Substitution energy and change in volume per atom of selenium-doped crystals

Below are the substitution energy and change in volume per atom of 12 selenium-doped crystals. None of these values is measured: each was calculated with PET-OMat-S, using UPET 0.3.1.

| crystal | crystal structure | defect | substitution energy (eV) | change in volume (%) |
|---|---|---|---|---|
| AlAs | I-4m2 | Se-doped, −1% biaxial strain in the (001) plane, cell of 54 atoms | −0.30 | −0.08 |
| NaSnSb | P6_3mc | Se-doped, cell of 24 atoms | −0.56 | −0.74 |
| GaSb | zinc blende | Se-doped, cell of 32 atoms | −0.37 | −0.31 |
| SiC | wurtzite | Se-doped, cell of 36 atoms | 5.00 | 0.94 |
| Zn2Cd2HgS5 | R3m | Se-doped, cell of 30 atoms | 0.03 | 0.97 |
| Si3N4 | P31c | Se-doped, cell of 28 atoms | 7.71 | 3.41 |
| AlGa3As2N2 | P3m1 | Se-doped, cell of 32 atoms | −0.63 | 0.52 |
| NaCl | Immm | Se-doped, +0.75% biaxial strain in the (110) plane, cell of 32 atoms | 3.40 | 1.60 |
| MgCdTe2 | P-4m2 | Se-doped, cell of 32 atoms | −0.45 | −1.38 |
| Co2B | I4/mcm | Se-doped, cell of 24 atoms | 2.99 | 6.09 |
| ZnO | wurtzite | Se-doped, cell of 36 atoms | 4.31 | 2.47 |
| PdS | P4_2/m | Se-doped, cell of 32 atoms | 0.18 | 0.99 |

Crystals with a larger change in volume per atom tend to have a higher substitution energy as well, although the trend is not perfect. The trend does not hold everywhere. Compare Se-doped Co2B and Se-doped SiC, with a change in volume per atom of 6.09 % and 0.94 % respectively. Although Se-doped Co2B has the larger change in volume per atom, its substitution energy of 2.99 eV is lower than the 5.00 eV found for Se-doped SiC. We treat the defects as neutral and give their energies for exchange of atoms with the pure elements.